# Comparing gap between filled and empty levels and defect formation energy among point defects in crystals that contain sulfur

The following table gives calculated values for the gap between filled and empty levels and defect formation energy of 13 point defects in crystals that contain sulfur. The calculations were carried out in Quantum ESPRESSO 7.5 with rev-vdW-DF2.

\begin{tabular}{lrrrr}
\hline
crystal & crystal structure & defect & gap between filled and empty levels (eV) & defect formation energy (eV) \\
\hline
Sb4Se3S3 & P2\_1/m & Sb vacancy (next to 3 S and 3 Se), cell of 39 atoms & 0.000 & 2.801 \\
Mo4Te6SeS & P3m1 & S-on-Mo antisite (site 4 of 4), cell of 36 atoms & 0.000 & 4.013 \\
W3MoSe6S2 & Cm & Mo interstitial, cell of 25 atoms & 0.000 & 3.587 \\
WMoTe2S2 & P3m1 & Mo vacancy, cell of 23 atoms & 0.000 & 3.736 \\
Mo2TeSeS2 & P3m1 & S vacancy (site 4 of 4), cell of 35 atoms & 0.000 & 3.505 \\
Ge2SeS & Pmn2\_1 & Ge-on-Se antisite, cell of 32 atoms & 0.141 & 1.999 \\
PtSnS4 & P3m1 & Ar interstitial, cell of 25 atoms & 0.241 & 2.288 \\
PdPtSe2S2 & P-1 & Se-on-S antisite (next to 2 Pd and 1 S), cell of 24 atoms & 0.328 & 0.232 \\
Ga4SeS3 & P3m1 & S vacancy (site 2 of 3), −0.8\% biaxial strain in the (0001) plane, cell of 31 atoms & 0.460 & 3.007 \\
Sb4Te2Se3S & Cm & S-on-Se antisite (site 1 of 3), cell of 30 atoms & 0.493 & -0.082 \\
ZnIn2S4 & R3m & S vacancy (next to 3 In and 1 Zn), cell of 27 atoms & 0.662 & 1.813 \\
CdPbSeS & R3m & S-on-Se antisite, cell of 28 atoms & 0.773 & -0.251 \\
Al2SeS & P-6m2 & Se-on-S antisite, cell of 32 atoms & 1.174 & 0.519 \\
\hline
\end{tabular}

Broadly speaking, the gap between filled and empty levels decreases as the defect formation energy increases in this set, so that a higher defect formation energy generally means a smaller gap between filled and empty levels. The trend does not hold for the S vacancy in Ga4SeS3 and the Ge-on-Se antisite in Ge2SeS. Although the defect formation energy of the S vacancy in Ga4SeS3 is higher (3.007 eV compared with 1.999 eV), its gap between filled and empty levels of 0.460 eV is larger than the 0.141 eV of the Ge-on-Se antisite in Ge2SeS.